The table below lists the lattice parameter a and density of 10 crystals with the Heusler structure, all calculated with PBE in Quantum ESPRESSO.

\begin{tabular}{lrr}
\hline
crystal & a (Å) & density (g/cm³) \\
\hline
VOs2Si & 5.9764 & 14.3 \\
AlCu2Au & 6.0928 & 10.3 \\
AlCu2Ag & 6.0957 & 7.7 \\
Ni2AgSn & 6.1853 & 9.7 \\
Hf2CoPd & 6.4892 & 12.7 \\
LiMg2Pd & 6.4909 & 3.9 \\
Li2MgIn & 6.7137 & 3.4 \\
LiMg2Tl & 7.0083 & 5.0 \\
Ca2LiAl & 7.5994 & 1.7 \\
SrLa2In & 8.2439 & 5.7 \\
\hline
\end{tabular}

- Looking at density alone, VOs2Si leads with 14.3 g/cm³, and Ca2LiAl trails with 1.7 g/cm³.
- By and large, the higher the density, the smaller the lattice parameter a.
- The tendency has exceptions, among them SrLa2In and Li2MgIn. Although the density of SrLa2In is higher, at 5.7 g/cm³ against 3.4 g/cm³, its lattice parameter a is larger: 8.2439 Å against 6.7137 Å.
- Likewise, the density of Hf2CoPd is higher than that of AlCu2Ag, 12.7 g/cm³ compared with 7.7 g/cm³, and still its lattice parameter a is larger: 6.4892 Å for Hf2CoPd, 6.0957 Å for AlCu2Ag.